**The volume per atom and maximum atomic spin moment of crystals that contain strontium**

Calculated volume per atom and maximum atomic spin moment are given for 7 crystals that contain strontium. The calculations were done with PBEsol in VASP.

```
crystal     structure  volume per atom (Å³)  max. spin moment of an atom (μB)
Sr2TiMoO6        I4/m                  12.1                             0.000
Sr2ZrOsO6      P4/mmm                  13.1                             0.208
Sr3LiIrO6        R-3c                  13.4                             1.066
Sr2NiWO6         I4/m                  12.0                             1.564
Sr2MnAlO6      P4/mmm                  10.8                             2.094
Sr2TiCrTe6      P-3m1                  28.9                             2.647
Sr2FeMoO6       Fm-3m                  12.2                             3.703
```

Of all entries, the maximum atomic spin moment of Sr2FeMoO6 is largest (3.703 μB). That of Sr2TiMoO6 is smallest (0.000 μB). For these crystals, the maximum atomic spin moment cannot be told from the volume per atom. No clear relation is found.